**Table of density, density of states near the Fermi level and lattice parameter a for crystals of space group P-6m2 that contain silicon**

Calculations with PBE+D3(BJ) in GPAW gave density, density of states near the Fermi level and lattice parameter a for 7 crystals of space group P-6m2 that contain silicon. The table collects the results. The column of mean atomic mass needs no calculation. The formula fixes it.

| crystal | density (g/cm³) | DOS within 0.2 eV of the Fermi level (states/eV per atom) | a (Å) | mean atomic mass (u) |
|---|---|---|---|---|
| BeSiN2 | 2.9 | 0.10 | 2.924 | 16 |
| CuSiN2 | 4.6 | 0.27 | 3.095 | 30 |
| CdSiN2 | 4.9 | 0.47 | 3.372 | 42 |
| SrMgSi | 2.9 | 0.51 | 4.528 | 47 |
| SrAlSi | 3.3 | 0.41 | 4.236 | 48 |
| HgSiN2 | 7.3 | 0.44 | 3.425 | 64 |
| SrCdSi | 4.8 | 0.43 | 4.460 | 76 |

The lattice parameter a and the mean atomic mass tend to rise together in this table. Compare SrMgSi with HgSiN2. The lattice parameter a of SrMgSi is larger: 4.528 Å against 3.425 Å. The mean atomic mass of SrMgSi is lower: 47 u against 64 u. Crystals that contain strontium number 3. Their lattice parameter a averages 4.408 Å. The rest average 3.204 Å. The lattice parameter a is largest for SrMgSi (4.528 Å). It is smallest for BeSiN2 (2.924 Å).